Sheets that contain tungsten and their minimum direct gap and mean nearest-neighbour distance

Below you'll find the minimum direct gap and mean nearest-neighbour distance of 12 sheets that contain tungsten. Everything was calculated in the unnamed code at the r2SCAN+D3(BJ) level.

| crystal | form | minimum direct gap (eV) | mean nearest-neighbour distance (Å) |
|---|---|---|---|
| WMoO4 | 5 layers | 1.63 | 2.0177 |
| HfW2O8 | 3 layers | 4.32 | 1.7899 |
| WMoSe3S | 2 layers | 1.32 | 2.4668 |
| Cu2WP2Cl2 | single layer | 0.94 | 2.2658 |
| WSeS | single layer | 1.83 | 2.4434 |
| WMoTe4 | 2 layers | 1.10 | 2.7195 |
| WTeSe | 3 layers | 0.28 | 2.6002 |
| WMoTe2S2 | single layer | 1.25 | 2.5068 |
| Cu2WS4 | 3 layers | 1.81 | 2.2505 |
| W2Mo3Se7S3 | 2 layers | 1.48 | 2.4658 |
| WMoSe2S2 | 5 layers | 1.47 | 2.4421 |
| WMo2S6 | single layer | 1.72 | 2.4013 |

Of all the crystals listed, HfW2O8 comes out with the largest minimum direct gap, 4.32 eV, while WTeSe has the smallest, 0.28 eV. Crystals with a larger mean nearest-neighbour distance mostly have a smaller minimum direct gap. It doesn't hold for W2Mo3Se7S3 compared with Cu2WP2Cl2. Its mean nearest-neighbour distance is larger (2.4658 Å against 2.2658 Å), yet its minimum direct gap, at 1.48 eV, is larger than that of Cu2WP2Cl2, at 0.94 eV. The 3 crystals that contain tellurium have a mean minimum direct gap of 0.88 eV, the rest 1.84 eV.